Computed effective hole mass, mean nearest-neighbour distance and effective electron mass for crystals of four elements

Calculations with rev-vdW-DF2 in VASP provided the effective hole mass, mean nearest-neighbour distance and effective electron mass of the 16 crystals of four elements listed here. The mean atomic mass is derived from the composition and does not depend on the calculations.

| crystal | hole mass (mₑ) | mean atomic mass (u) | mean nearest-neighbour distance (Å) | electron mass (mₑ) |
|---|---|---|---|---|
| Al3B3PN5 (P3m1) | 0.1 | 17.9 | 1.7230 | 0.11 |
| GaInSeS (R3m) | 0.2 | 73.9 | 2.5184 | 0.11 |
| Pb4TeSe2S (Cm) | 0.2 | 143.3 | 2.8511 | 0.15 |
| Ag2PbPI (P3m1) | 0.3 | 116.2 | 2.6796 | 0.15 |
| La2BeSb2Te (P-6m2) | 0.4 | 109.7 | 2.7557 | 0.53 |
| CdPbSeS (R3m) | 0.5 | 107.7 | 2.8360 | 0.21 |
| Zn4SnTeSe4 (R3m) | 0.6 | 82.4 | 2.5196 | 0.12 |
| Ti2GePbO6 (P4mm) | 0.6 | 47.2 | 1.9560 | 1.06 |
| ZnPbSeS (R3m) | 0.6 | 95.9 | 2.5375 | 0.47 |
| SnPbNF (Amm2) | 0.7 | 89.7 | 2.3107 | 0.25 |
| AlInAsCl (R3m) | 0.8 | 63.0 | 2.6073 | 0.50 |
| Zr4HfPtS12 (C2/m) | 0.9 | 62.4 | 2.5079 | 0.70 |
| K2CdBr2F2 (P4/mmm) | 0.9 | 55.5 | 2.5915 | 0.41 |
| Sn2SbS2Cl3 (Cmc2_1) | 1.9 | 66.2 | 2.6440 | 0.43 |
| W2Mo2Te7S (Cm) | 3.2 | 123.7 | 2.6544 | 0.58 |
| TlAgTeO3 (Iba2) | 4.4 | 81.3 | 2.0863 | 0.58 |

In this set, Al3B3PN5 has the smallest effective hole mass, 0.1 mₑ, and TlAgTeO3 the largest, 4.4 mₑ. Crystals with a larger effective hole mass mostly have a larger effective electron mass as well. The tendency fails for Sn2SbS2Cl3 and Ti2GePbO6. Although Sn2SbS2Cl3 has the larger effective hole mass, 1.9 mₑ against 0.6 mₑ, its effective electron mass of 0.43 mₑ is smaller than the 1.06 mₑ of Ti2GePbO6. The comparison of SnPbNF with La2BeSb2Te likewise departs from the trend: with a larger effective hole mass of 0.7 mₑ against 0.4 mₑ, SnPbNF still has a smaller effective electron mass, 0.25 mₑ compared with 0.53 mₑ. A mean effective hole mass of 1.8 mₑ is found for the 5 crystals that contain tellurium, against 0.7 mₑ for the remaining ones.